### Computed maximum atomic spin moment and lattice parameter b of some crystals of space group Pnma that contain rhodium

Here we compare 14 crystals of space group Pnma that contain rhodium by their maximum atomic spin moment and lattice parameter b. The values are not measured but calculated, with PBE in VASP 6.6.1. Unlike the other columns, the mean atomic mass was not calculated but taken from the formula.

| crystal | mean atomic mass (u) | max. spin moment of an atom (μB) | b (Å) |
|---|---|---|---|
| MnPd4Rh | 97 | 3.8 | 3.93 |
| MnRhSi | 62 | 3.3 | 3.81 |
| La2ZnFeRh2 | 101 | 2.8 | 4.22 |
| FeRhSi | 62 | 2.3 | 3.89 |
| LaVRhSn4 | 110 | 2.1 | 4.68 |
| VRhAs | 76 | 1.5 | 3.91 |
| La2Sc2FeRh | 88 | 1.2 | 4.55 |
| FeRhC | 57 | 1.2 | 3.83 |
| LaFeRhGe4 | 84 | 0.9 | 4.25 |
| La2Zn2CoRh | 95 | 0.0 | 4.04 |
| CoRh2Si4 | 54 | 0.0 | 3.58 |
| FeRh3AsP2 | 72 | 0.0 | 3.36 |
| Sc2VRhSi3 | 47 | 0.0 | 3.86 |
| V3RhSi2Ge | 55 | 0.0 | 3.39 |

- There is a tendency for mean atomic mass and lattice parameter b to go together: a higher mean atomic mass generally comes with a larger lattice parameter b.
- An exception is FeRh3AsP2: its mean atomic mass is higher than that of Sc2VRhSi3 (72 u against 47 u), yet its lattice parameter b is smaller (3.36 Å against 3.86 Å).
- Of all the crystals listed, LaVRhSn4 has the largest lattice parameter b (4.68 Å) and FeRh3AsP2 the smallest (3.36 Å).
- If we separate the 5 crystals that contain lanthanum from the rest, we find a mean lattice parameter b of 4.35 Å for them and of 3.73 Å for the others.